Minimum optical phonon frequency, electronic permittivity and maximum zone-centre phonon frequency without LO shift across crystals that contain oxygen

This entry covers 12 crystals that contain oxygen. Their minimum optical phonon frequency, electronic permittivity and maximum zone-centre phonon frequency without LO shift come from LDA calculations run in the unnamed plane-wave code.

| crystal | structure | min. optical phonon at Γ (cm⁻¹) | electronic relative permittivity | max. phonon at Γ, no LO shift (cm⁻¹) |
|---|---|---|---|---|
| TiO2 | P4_2/nmc | −115.83 | 8.08 | 694.14 |
| BaTiO3 | Amm2 | −71.35 | 6.29 | 509.14 |
| GaCuO2 | R-3m | 135.23 | 5.98 | 732.28 |
| WTeO6 | R-3 | 180.53 | 5.96 | 959.12 |
| TiZnO3 | R-3 | 143.94 | 5.95 | 705.99 |
| CeO2 | I4_1/amd | 110.80 | 5.70 | 483.99 |
| ZrHfO4 | P4/mmm | −204.71 | 5.60 | 699.73 |
| Ba2HfTiO6 | Fm-3m | 119.21 | 5.57 | 808.41 |
| SrBiAsO6 | P312 | 105.00 | 4.19 | 657.03 |
| BaBiAsO6 | P312 | 96.19 | 4.19 | 651.66 |
| AlGaO3 | R3c | 197.18 | 3.77 | 721.90 |
| SiO2 | P3_121 | 127.75 | 2.54 | 1146.72 |

The highest electronic permittivity belongs to TiO2, and the lowest to SiO2. The electronic permittivity and the minimum optical phonon frequency vary largely independently of each other across the table. Splitting the table helps here: 4 crystals contain titanium, with a mean electronic permittivity of 6.47, against 4.74 for the others. Take CeO2 and ZrHfO4: their electronic permittivity hardly differs (5.70 versus 5.60), yet their minimum optical phonon frequency is 110.80 cm⁻¹ and −204.71 cm⁻¹. Keep in mind that the table lists imaginary frequencies as negative values, and that a structure with an imaginary frequency is not stable in this form. Calculations of this type leave open whether every one of these crystals can be made, and some have only ever existed on paper.